### Table of density and volume per atom for crystals that contain magnesium

Scope: 10 crystals that contain magnesium. Quantities: density and volume per atom. Method: PBE, run in the unnamed code. The mean atomic mass is not a calculated result. It follows from the chemical formula. As a rule, PBE volumes are slightly larger than measured, so the densities are slightly low.

\begin{tabular}{lrrrr}
\hline
crystal & structure & density (g/cm³) & mean atomic mass (u) & volume per atom (Å³) \\
\hline
MgZn2Te3 & P3m1 & 4.78 & 89.6 & 31.12 \\
BaMg6Cd & Amm2 & 2.97 & 49.4 & 27.65 \\
MgCd3Se4 & Pm-3m & 6.10 & 84.7 & 23.06 \\
Mg13Cu3 & Cm & 2.63 & 31.7 & 19.98 \\
Ca3MgN2 & R32 & 2.42 & 28.8 & 19.76 \\
Mg2Ge2N & P-6m2 & 3.51 & 41.6 & 19.66 \\
Mg2O & P-4m2 & 2.17 & 21.5 & 16.45 \\
KMgF3 & P6\_3/mmc & 2.53 & 24.1 & 15.80 \\
MgO3 & P6\_3/mmc & 2.19 & 18.1 & 13.71 \\
MgH2 & Pbcn & 1.45 & 8.8 & 10.07 \\
\hline
\end{tabular}

Crystals with a larger volume per atom mostly have a higher mean atomic mass as well. BaMg6Cd departs from the tendency relative to MgCd3Se4: a larger volume per atom (27.65 Å³ against 23.06 Å³) with a lower mean atomic mass (49.4 u against 84.7 u). MgZn2Te3 has the largest volume per atom in the table, 31.12 Å³, and MgH2 the smallest, 10.07 Å³.